This table gives the defect formation energy and maximum shift of a host atom of 9 point defects in crystals that contain arsenic, as obtained from PET-MAD-S 1.6 calculations carried out in UPET.

```
crystal	crystal structure	defect	defect formation energy (eV)	max. shift of a host atom (Å)
Ga2SbAs	R3m	As interstitial, cell of 29 atoms	2.73	0.74
BaCuAs	P6_3/mmc	Cu interstitial, cell of 25 atoms	2.01	0.46
Ga2InAs3	P3m1	Ga vacancy (site 1 of 2), cell of 23 atoms	3.69	0.23
CaZn2SbAs	P3m1	Zn vacancy (4-fold site), cell of 29 atoms	1.27	0.21
Ga3InAs2P2	Pm	In-on-Ga antisite (site 2 of 6), cell of 32 atoms	0.28	0.16
Nb2AsP	Cc	Li interstitial, cell of 33 atoms	0.58	0.16
Ga6InSb5As2	R3m	As-on-Sb antisite (site 2 of 5), cell of 42 atoms	-0.31	0.14
Na2Re2AsP	P4mm	Re vacancy, +3% biaxial strain in the (001) plane, cell of 23 atoms	-0.33	0.11
AlGa2As3	P3m1	Li interstitial, cell of 37 atoms	-0.46	0.10
```

The defect formation energy ranges from −0.46 eV for the Li interstitial in AlGa2As3 to 3.69 eV for the Ga vacancy in Ga2InAs3. Looking down the table, one sees that the maximum shift of a host atom mostly follows the defect formation energy: crystals with a higher defect formation energy usually have a larger maximum shift of a host atom. A comparison of the Ga vacancy in Ga2InAs3 with the As interstitial in Ga2SbAs runs against this tendency: the Ga vacancy in Ga2InAs3 has a higher defect formation energy (3.69 eV against 2.73 eV), and yet its maximum shift of a host atom, 0.23 Å, is smaller than the 0.74 Å of the As interstitial in Ga2SbAs. The 3 crystals that contain phosphorus have a mean defect formation energy of 0.18 eV, compared with 1.49 eV for the remaining crystals. Each defect is neutral, and its energy is computed for atoms exchanged with the pure elements.